The table below lists the transverse speed of sound and formation energy of 10 crystals that contain carbon, calculated with PET-OMAD-S in UPET.

```
crystal             transverse speed of sound (km/s)  formation energy (eV/atom)
Zr3CN2 (P-3m1)                                 4.482                      -1.672
Ti2VCN2 (Imm2)                                 5.468                      -1.437
ScNbCS (R3m)                                   4.207                      -1.173
TiTaCN (P3m1)                                  3.929                      -0.952
Ti3SiC2 (P6_3/mmc)                             5.350                      -0.930
ZrTi2C3 (I4/mmm)                               5.275                      -0.855
HfTa3C4 (I4/mmm)                               3.346                      -0.797
V2W2B3C (Cm)                                   4.149                      -0.499
SrHfB4C4 (P4/m)                                4.573                      -0.239
VSi3C4 (P3m1)                                  5.846                      -0.134
```

With 5.846 km/s, the transverse speed of sound of VSi3C4 is the highest in the table. That of HfTa3C4, 3.346 km/s, is the lowest. The values in the table reveal no clear connection between formation energy and transverse speed of sound. Splitting the table by whether the crystals contain vanadium gives a mean transverse speed of sound of 5.154 km/s for those 3 and 4.452 km/s for the rest.